The following table contains the volume per atom, longitudinal speed of sound and Debye temperature of 15 crystals that contain scandium. These values were obtained by calculation with SevenNet-l3i5+D3(BJ), run in SevenNet 0.13.0. Unlike the other columns, the mean atomic mass was taken from the formula rather than calculated.

| crystal | structure | volume per atom (Å³) | longitudinal speed of sound (km/s) | elastic Debye temperature (K) | mean atomic mass (u) |
|---|---|---|---|---|---|
| ScTaPb2O6 | Amm2 | 13.85 | 4.5 | 324 | 73.6 |
| MgSc2PbO6 | Imm2 | 12.25 | 6.2 | 474 | 41.7 |
| ScIn3O6 | R3 | 12.70 | 6.2 | 449 | 48.5 |
| ScGaCu2O4 | C2/m | 11.85 | 6.2 | 431 | 38.2 |
| LaY2ScO6 | R3 | 14.25 | 6.3 | 456 | 45.8 |
| ScInO3 | R3m | 13.03 | 6.5 | 458 | 41.6 |
| ScInN2 | Fd-3m | 12.04 | 6.8 | 533 | 46.9 |
| ScAlCu2O4 | C2/m | 11.35 | 6.9 | 497 | 32.9 |
| Sc4GeO8 | C2/m | 12.05 | 6.9 | 516 | 29.3 |
| ScTaNbAlO8 | Cm | 12.97 | 6.9 | 471 | 39.5 |
| ScInN2 | C2/m | 12.02 | 7.1 | 567 | 46.9 |
| ScAlGa2O6 | R3 | 9.94 | 7.9 | 646 | 30.7 |
| Sc4InN5 | C2/m | 11.52 | 8.4 | 711 | 36.5 |
| Sc8AlGaN10 | R-3m | 10.75 | 9.0 | 763 | 29.8 |
| Sc4AlN5 | R-3m | 10.61 | 9.4 | 816 | 27.7 |

No crystal in the table exceeded Sc4AlN5 in longitudinal speed of sound (9.4 km/s), and none fell below ScTaPb2O6 (4.5 km/s). The table showed a tendency for the Debye temperature to be higher in crystals where the longitudinal speed of sound was higher.

One exception was LaY2ScO6, whose longitudinal speed of sound of 6.3 km/s was higher than the 6.2 km/s of MgSc2PbO6, while its Debye temperature, 456 K, was lower than that of MgSc2PbO6, 474 K. The 10 crystals that contain oxygen had a mean longitudinal speed of sound of 6.5 km/s, compared with 8.1 km/s for the others.